**Computed values for crystals with the cubic perovskite structure: lattice parameter a, bulk modulus, longitudinal speed of sound and elastic constant C44**

Here we turn to 12 crystals with the cubic perovskite structure, whose lattice parameter a, bulk modulus, longitudinal speed of sound and elastic constant C44 were calculated with PBEsol. All calculations were made in GPAW, and the table below sets out the results.

| crystal | a (Å) | bulk modulus (GPa) | longitudinal speed of sound (km/s) | C44 (GPa) |
|---|---|---|---|---|
| RbSnI3 | 6.147 | 17.0 | 2.54 | 3.6 |
| RbGeI3 | 5.851 | 21.5 | 2.89 | 7.7 |
| RbBiO3 | 4.248 | 94.8 | 5.11 | 58.9 |
| KBiO3 | 4.205 | 97.6 | 5.43 | 53.6 |
| SrZrO3 | 4.124 | 164.8 | 7.38 | 76.2 |
| ZrSnO3 | 4.121 | 170.4 | 6.70 | 58.6 |
| SrHfO3 | 4.115 | 174.1 | 6.46 | 80.1 |
| BaNbO3 | 4.075 | 186.4 | 6.80 | 83.7 |
| KTaO3 | 3.991 | 202.4 | 7.30 | 98.4 |
| TiBiO3 | 3.925 | 194.5 | 5.54 | 29.8 |
| SrTiO3 | 3.900 | 186.2 | 8.16 | 113.0 |
| CaTiO3 | 3.850 | 190.5 | 9.24 | 97.3 |

On the whole, the longitudinal speed of sound is higher where the elastic constant C44 is higher. This is a tendency, not a strict law. One departure from the rule is found in RbBiO3, whose elastic constant C44 of 58.9 GPa is higher than the 29.8 GPa of TiBiO3, while its longitudinal speed of sound of 5.11 km/s is lower than the 5.54 km/s of TiBiO3. The longitudinal speed of sound spans a range from 2.54 km/s for RbSnI3 up to 9.24 km/s for CaTiO3. Averaged over the 3 crystals that contain rubidium, the longitudinal speed of sound comes to 3.51 km/s, compared with 7.00 km/s for the rest. Consider the series SrTiO3 8.16 km/s, SrZrO3 7.38 km/s, SrHfO3 6.46 km/s. One element is replaced by the next one down its group, and each time the longitudinal speed of sound decreases.